Volume per atom, density and maximum zone-centre phonon frequency without LO shift of crystals of three elements: calculated values

We calculated the volume per atom, density and maximum zone-centre phonon frequency without LO shift of 11 crystals of three elements using PBEsol as implemented in VASP 6.6.1. The table below collects the values.

| crystal | structure | volume per atom (Å³) | density (g/cm³) | max. phonon at Γ, no LO shift (cm⁻¹) |
|---|---|---|---|---|
| MgSnSe2 | R-3m | 23.6 | 5.3 | 226 |
| W2MoSi6 | C222 | 13.3 | 8.8 | 422 |
| CuAgCl2 | R-3m | 17.7 | 5.7 | 218 |
| Mg2SiO4 | I-42d | 11.0 | 3.0 | 935 |
| HfGe5N8 | R-3m | 10.6 | 7.3 | 838 |
| HfAlAu2 | Heusler | 17.4 | 14.3 | 199 |
| Ti2NbGe6 | C222 | 15.6 | 7.4 | 285 |
| NaZnAs | P4/nmm | 20.0 | 4.5 | 226 |
| YGaAs2 | P-4m2 | 27.7 | 4.6 | 224 |
| TaZn2Ru | Heusler | 14.1 | 12.2 | 245 |
| ZnSnP2 | I-42d | 22.3 | 4.6 | 350 |

- The maximum zone-centre phonon frequency without LO shift ranged from 199 cm⁻¹ for HfAlAu2 to 935 cm⁻¹ for Mg2SiO4.
- Where the volume per atom was larger, the maximum zone-centre phonon frequency without LO shift was usually lower.
- A counterexample came from MgSnSe2 and HfAlAu2: with 23.6 Å³ the volume per atom of MgSnSe2 was larger than the 17.4 Å³ of HfAlAu2, but its maximum zone-centre phonon frequency without LO shift of 226 cm⁻¹ was higher than 199 cm⁻¹.